For 7 films that contain calcium, the electron affinity, ionisation energy and minimum direct gap were obtained from LDA calculations carried out with SIESTA, and the results are collected in the following table. Before the calculations, the structures were relaxed with r2SCAN.

<table>
<tr><th>crystal</th><th>crystal structure</th><th>film</th><th>electron affinity (eV)</th><th>ionisation energy (eV)</th><th>minimum direct gap (eV)</th></tr>
<tr><td>CaCd2C3N6(010)</td><td>C2/m</td><td>10.7 Å</td><td>3.060</td><td>5.65</td><td>2.8</td></tr>
<tr><td>Ca2Ge(010)</td><td>Pnma</td><td>9.6 Å</td><td>2.076</td><td>2.36</td><td>0.3</td></tr>
<tr><td>Ca4Bi2O(100)</td><td>I4/mmm</td><td>4.7 Å</td><td>2.086</td><td>3.15</td><td>1.1</td></tr>
<tr><td>CaLi2SiO4(100)</td><td>I-42m</td><td>7.6 Å</td><td>3.566</td><td>7.11</td><td>3.5</td></tr>
<tr><td>Sr2Ca2BiSbO(100)</td><td>I4mm</td><td>4.8 Å</td><td>1.770</td><td>2.84</td><td>1.1</td></tr>
<tr><td>CaC2(010)</td><td>C2/c</td><td>8.2 Å</td><td>3.369</td><td>5.32</td><td>2.0</td></tr>
<tr><td>CaBrCl(110)</td><td>P2/m</td><td>14.2 Å</td><td>2.574</td><td>6.91</td><td>4.3</td></tr>
</table>

A higher ionisation energy is usually accompanied by a larger electron affinity in this table. Not every crystal fits. CaBrCl(110) has a higher ionisation energy than CaC2(010) (6.91 eV against 5.32 eV), but a smaller electron affinity (2.574 eV against 3.369 eV).